Here 6 point defects in crystals that contain nitrogen appear with their substitution energy and maximum gap near the Fermi level, each computed with PBEsol using VASP.

```
crystal   crystal structure                                                                 defect  substitution energy (eV)  max. gap near the Fermi level (eV)
LiRuN                P6_3mc   Os-doped, +1.6% biaxial strain in the (0001) plane, cell of 24 atoms                     0.694                               0.295
Y2ScInN4              I-4m2                                             Mg-doped, cell of 32 atoms                    -0.806                               0.700
KMgScN2               P-4m2                                             In-doped, cell of 40 atoms                     2.399                               1.306
Y2C3N6                 C2/m                                             Ga-doped, cell of 33 atoms                     3.320                               2.520
ScAlN2                   Cm  Cd-doped, +1.5% biaxial strain in the (10-10) plane, cell of 36 atoms                     4.491                               2.578
Si2N2O               Cmc2_1                                              H-doped, cell of 60 atoms                     6.657                               2.912
```

Crystals with a higher substitution energy mostly have a larger maximum gap near the Fermi level as well. Os-doped LiRuN and Mg-doped Y2ScInN4 go against this tendency: Os-doped LiRuN has the higher substitution energy (0.694 eV against -0.806 eV), yet its maximum gap near the Fermi level is smaller (0.295 eV against 0.700 eV). Of all entries, H-doped Si2N2O reaches the largest maximum gap near the Fermi level (2.912 eV), while Os-doped LiRuN stays at the smallest (0.295 eV). All defects here are neutral. Their energies assume that atoms are exchanged with the pure elements.